Calculated density of states near the Fermi level and mean nearest-neighbour distance for 8 crystals of space group R-3m follow. Method: TPSS, program: VASP 6.6.1. Mean atomic mass is not a calculated result. It follows from the formula.

| crystal | DOS within 0.2 eV of the Fermi level (states/eV per atom) | mean atomic mass (u) | mean nearest-neighbour distance (Å) |
|---|---|---|---|
| CeZr | 2.335 | 116 | 3.2444 |
| CeHf | 2.379 | 159 | 3.2074 |
| AlSb | 0.530 | 74 | 3.1045 |
| PdSn | 0.545 | 113 | 2.8126 |
| TaVC2 | 0.407 | 64 | 2.1454 |
| HfTaC2 | 0.226 | 96 | 2.2662 |
| CeTi | 2.564 | 94 | 3.0791 |
| AlNiCu2 | 0.602 | 53 | 2.5185 |

Crystals with a larger mean nearest-neighbour distance mostly have a higher density of states near the Fermi level as well. Compare CeZr and CeTi: mean nearest-neighbour distance is 3.2444 Å and 3.0791 Å, density of states near the Fermi level is 2.335 states/eV per atom and 2.564 states/eV per atom. So CeZr has the larger mean nearest-neighbour distance but the lower density of states near the Fermi level. Mean density of states near the Fermi level: 2.426 states/eV per atom for the 3 crystals that contain cerium, 0.462 states/eV per atom for the rest.